Crystals of space group P4/mmm that contain copper: elastic constant C44, c-axis product of resistivity and mean free path, Drude plasma energy and elastic constant C11

This table covers 9 crystals of space group P4/mmm that contain copper. For each of them it gives the elastic constant C44, c-axis product of resistivity and mean free path, Drude plasma energy and elastic constant C11. The values come from PBEsol calculations run in GPAW.

| crystal | C44 (GPa) | c-axis product of resistivity and mean free path (×10⁻¹⁶ Ω m²) | Drude plasma energy (eV) | C11 (GPa) |
|---|---|---|---|---|
| Ta2CuW | 69.74 | 7.78 | 5.0 | 321.1 |
| Ti2CuRu | 70.72 | 7.94 | 4.3 | 281.2 |
| TaCo2Cu | 155.05 | 38.92 | 2.8 | 367.1 |
| Cu2PtW | 46.99 | 13.71 | 5.2 | 302.3 |
| TaCuIr2 | 157.62 | 28.50 | 3.6 | 414.7 |
| FeCu | 113.86 | 7.84 | 6.6 | 307.1 |
| TaAl2Cu | 102.24 | 13.63 | 5.0 | 256.6 |
| TiCu | 89.27 | 7.48 | 6.5 | 142.2 |
| Cu2RuMo | 133.22 | 26.30 | 6.0 | 327.7 |

The elastic constant C11 ranges from 142.2 GPa for TiCu to 414.7 GPa for TaCuIr2. Where the c-axis product of resistivity and mean free path is larger, the elastic constant C11 is mostly higher too. TaAl2Cu does not fit this pattern when set beside Ta2CuW. Its c-axis product of resistivity and mean free path is larger, 13.63 ×10⁻¹⁶ Ω m² against 7.78 ×10⁻¹⁶ Ω m². Its elastic constant C11 is lower, 256.6 GPa against 321.1 GPa. The 4 crystals that contain tantalum have a mean elastic constant C11 of 339.9 GPa. The others have a mean of 272.1 GPa.